Here I have collected work function, surface energy and density of states near the Fermi level for 8 films with (11-20) faces. All values were calculated with r2SCAN, using VASP.

```
crystal         crystal structure   film  work function (eV)  surface energy (J/m²)  DOS within 0.2 eV of the Fermi level (states/eV per atom)
Sc3S2(11-20)                 R-3m  5.3 Å                2.99                    1.2                                                        1.0
MgSc2N(11-20)            P6_3/mmc  4.8 Å                3.23                    1.5                                                        1.1
Hf3N2(11-20)                 R-3m  8.0 Å                3.25                    2.7                                                        0.6
ZrTi2(11-20)                P-6m2  4.7 Å                3.45                    1.8                                                        1.3
ScGa3C3(11-20)              P-6m2  3.4 Å                3.87                    0.6                                                        0.5
NbWCN(11-20)                 P3m1  5.8 Å                4.35                    3.4                                                        0.6
MoSiC2(11-20)                 R3m  6.2 Å                4.59                    2.0                                                        0.2
ZnBe6Ni(11-20)               R-3m  9.2 Å                5.07                    1.8                                                        0.3
```

There is a tendency for the work function to go down as the density of states near the Fermi level goes up, with some exceptions. Compare ZrTi2(11-20) and Sc3S2(11-20): density of states near the Fermi level 1.3 states/eV per atom and 1.0 states/eV per atom, work function 3.45 eV and 2.99 eV. Here the crystal with the higher density of states near the Fermi level has the larger work function, against the trend. Taking the 3 crystals that contain carbon separately, their mean density of states near the Fermi level comes to 0.4 states/eV per atom, while the others average 0.9 states/eV per atom.